In the table below are the minimum direct gaps of 6 crystals that contain indium. These values were not taken from elsewhere but calculated by us with PBE0 in VASP. The geometries entering these calculations come from an earlier relaxation with PBEsol. Unlike the other columns, the mean atomic mass was not calculated but taken from the formula of each crystal.

```
crystal            mean atomic mass (u)  minimum direct gap (eV)
VInO4 (Cmcm)                       38.3                    5.413
InCuO2 (P6_3/mmc)                  52.6                    3.436
Al2In5As6N (Imm2)                  78.0                    1.001
AlGaIn2N4 (I-4)                    47.8                    2.755
AlInAsP (R3m)                      61.9                    2.221
In2SbAs (P-4m2)                   106.6                    0.815
```

There is a general tendency for the minimum direct gap to be smaller where the mean atomic mass is higher, even if not every crystal follows it. This tendency does not hold everywhere. InCuO2 has a higher mean atomic mass than AlGaIn2N4 (52.6 u against 47.8 u), yet its minimum direct gap of 3.436 eV is larger than the 2.755 eV of AlGaIn2N4.

The minimum direct gap ranges from 0.815 eV for In2SbAs up to 5.413 eV for VInO4. The 3 crystals that contain arsenic have a mean minimum direct gap of 1.346 eV, against 3.868 eV for the remaining ones.